### Screening of crystals that contain mercury by elastic constants C13

Using VASP with r2SCAN+rVV10, we computed the elastic constants C13 for a set of 6 crystals that contain mercury, listed in the table that follows. One column, the mean atomic mass, is simply worked out from the formula rather than calculated.

| crystal | structure | C13 (GPa) | mean atomic mass (u) |
|---|---|---|---|
| HgCl | I4/mmm | 21 | 118.02 |
| MgCdHgS3 | P3m1 | 45 | 72.25 |
| HgCdTe2 | P4/mmm | 36 | 142.05 |
| MgCdHgTe3 | P3m1 | 28 | 120.02 |
| HgPbTe2 | P4/mmm | 26 | 165.75 |
| HgS | P3_221 | 17 | 116.33 |

In this table, the elastic constant C13 and the mean atomic mass show no clear relation to each other. The mean elastic constant C13 is 36 GPa among the 3 crystals that contain cadmium and 21 GPa among the rest.